Table of Young's modulus, formation energy and mean nearest-neighbour distance for crystals of space group Pmm2

For 8 crystals of space group Pmm2 I calculated the Young's modulus, formation energy and mean nearest-neighbour distance with PET-MAD-S 1.6 in UPET 0.3.1. The results are in the table that follows.

```json
[
  {"crystal": "TiMoN2", "Young's modulus (GPa)": 457.28, "formation energy (eV/atom)": -1.260, "mean nearest-neighbour distance (Å)": 2.150},
  {"crystal": "Zn2Cd2TeSe3", "Young's modulus (GPa)": 54.22, "formation energy (eV/atom)": -0.739, "mean nearest-neighbour distance (Å)": 2.540},
  {"crystal": "TaRuP2", "Young's modulus (GPa)": 241.11, "formation energy (eV/atom)": -0.629, "mean nearest-neighbour distance (Å)": 2.458},
  {"crystal": "Al4SbAsP2", "Young's modulus (GPa)": 97.72, "formation energy (eV/atom)": -0.536, "mean nearest-neighbour distance (Å)": 2.441},
  {"crystal": "Ga4SbAsP2", "Young's modulus (GPa)": 101.98, "formation energy (eV/atom)": -0.383, "mean nearest-neighbour distance (Å)": 2.428},
  {"crystal": "In4SbAsP2", "Young's modulus (GPa)": 66.93, "formation energy (eV/atom)": -0.310, "mean nearest-neighbour distance (Å)": 2.616},
  {"crystal": "B4SbAsP2", "Young's modulus (GPa)": 287.03, "formation energy (eV/atom)": -0.109, "mean nearest-neighbour distance (Å)": 2.032},
  {"crystal": "CuAg5Sb2", "Young's modulus (GPa)": 46.38, "formation energy (eV/atom)": 0.096, "mean nearest-neighbour distance (Å)": 2.906}
]
```

I find the highest Young's modulus for TiMoN2, 457.28 GPa, and the lowest Young's modulus for CuAg5Sb2, 46.38 GPa. I see a tendency for the mean nearest-neighbour distance to run against the Young's modulus: where the Young's modulus is higher, the mean nearest-neighbour distance is mostly smaller. An example against the trend: TiMoN2 has a higher Young's modulus than B4SbAsP2, 457.28 GPa compared with 287.03 GPa, and still a larger mean nearest-neighbour distance, 2.150 Å compared with 2.032 Å. I split the table into the 5 crystals that contain antimony and the remainder. The mean Young's modulus is 120.01 GPa in the first group and 250.87 GPa in the second.